# Calculated elastic constant C12, minimum optical phonon frequency and density for crystals of space group I-4m2

Below you'll find the elastic constant C12, minimum optical phonon frequency and density of 9 crystals of space group I-4m2. Everything was calculated in the unnamed code at the PBEsol level.

```
crystal    C12 (GPa)  min. optical phonon at Γ (cm⁻¹)  density (g/cm³)
MgZn4S5         35.5                            60.71            3.733
TiSiO4         128.2                           246.80            3.861
CaCoNiSn2       47.6                            56.75            6.664
SrCuAgGe2       28.8                            53.21            6.893
LuTaSi2O8       64.0                           121.52            6.924
ZrTi2WC4       120.9                           178.65            8.197
CuAg2Sn         89.8                            89.70            9.823
HfTi2TaN4      114.5                           146.37           10.433
ZrHf2TaN4      115.8                           110.59           12.659
```

The highest elastic constant C12 in the table belongs to TiSiO4, at 128.2 GPa, and the lowest to SrCuAgGe2, at 28.8 GPa. Roughly speaking, crystals with a higher minimum optical phonon frequency tend to have a higher elastic constant C12 too. It doesn't hold for MgZn4S5 compared with CaCoNiSn2. Its minimum optical phonon frequency is higher (60.71 cm⁻¹ against 56.75 cm⁻¹), yet its elastic constant C12, at 35.5 GPa, is lower than that of CaCoNiSn2, at 47.6 GPa. Averaged over the 3 crystals that contain titanium, elastic constant C12 comes to 121.2 GPa. For all the others it's 63.6 GPa.